The change in volume per atom and distance to the site's neighbours of 9 point defects in crystals that contain tin are collected here. Each value is the result of a calculation with PBEsol in ABINIT 10.8.3.

| crystal | crystal structure | defect | change in volume (%) | mean distance to neighbours (Å) |
|---|---|---|---|---|
| GeSn | zinc blende | 25% P | 0.0 | 2.64 |
| Si4GeSn3 | P-43m | 25% Ga | 1.4 | 2.58 |
| Ca2SnP2Cl2 | Pm | 25% Si | 0.6 | 2.50 |
| SiSn3C4 | P-43m | P-doped, cell of 32 atoms | 3.3 | 2.41 |
| Si4SnC5 | P3m1 | As-doped, cell of 40 atoms | 3.5 | 2.26 |
| SnC | P6_3mc | 25% N | 1.0 | 2.19 |
| HfSnO4 | Cmmm | 25% N, −0.8% biaxial strain in the (010) plane | 0.4 | 2.09 |
| Ge3Sn3N8 | Pm | 12.5% C | 2.5 | 2.05 |
| TiSnO4 | Cmmm | V-doped, cell of 24 atoms | -0.7 | 1.94 |

The distance to the site's neighbours is largest for GeSn with 25% P, at 2.64 Å, and smallest for V-doped TiSnO4, at 1.94 Å. The distance to the site's neighbours does not follow the change in volume per atom in any consistent way here.